**A comparison of lattice parameter a and density across crystals with the rock-salt structure**

Here we consider 12 crystals with the rock-salt structure and report their lattice parameter a and density, which were calculated at the PBE+D4 level with CP2K. The mean atomic mass is not a result of the calculations but follows directly from the chemical formula.

<table>
<tr><th>crystal</th><th>a (Å)</th><th>mean atomic mass (u)</th><th>density (g/cm³)</th></tr>
<tr><td>LaBi</td><td>6.60</td><td>173.94</td><td>8.052</td></tr>
<tr><td>LaN</td><td>5.29</td><td>76.46</td><td>6.875</td></tr>
<tr><td>LaSb</td><td>6.48</td><td>130.34</td><td>6.348</td></tr>
<tr><td>LaAs</td><td>6.15</td><td>106.92</td><td>6.118</td></tr>
<tr><td>LaP</td><td>6.01</td><td>84.94</td><td>5.200</td></tr>
<tr><td>BaTe</td><td>6.99</td><td>132.47</td><td>5.153</td></tr>
<tr><td>GaS</td><td>5.20</td><td>50.89</td><td>4.815</td></tr>
<tr><td>BaS</td><td>6.38</td><td>84.70</td><td>4.323</td></tr>
<tr><td>RbI</td><td>7.39</td><td>106.18</td><td>3.499</td></tr>
<tr><td>MgO</td><td>4.26</td><td>20.15</td><td>3.469</td></tr>
<tr><td>KF</td><td>5.40</td><td>29.05</td><td>2.457</td></tr>
<tr><td>LiCl</td><td>5.08</td><td>21.20</td><td>2.145</td></tr>
</table>

On the whole, the lattice parameter a is larger where the mean atomic mass is higher, although the trend is not strict. Not every pair follows this pattern. Although LaBi has a higher mean atomic mass than RbI, 173.94 u versus 106.18 u, its lattice parameter a of 6.60 Å is smaller than that of RbI, which is 7.39 Å. Among these crystals, RbI has the largest lattice parameter a, at 7.39 Å, while MgO has the smallest, at 4.26 Å. In the sequence LaN 5.29 Å, LaP 6.01 Å, LaAs 6.15 Å, LaSb 6.48 Å, LaBi 6.60 Å, where only one element changes down a group, each step brings an increase in lattice parameter a.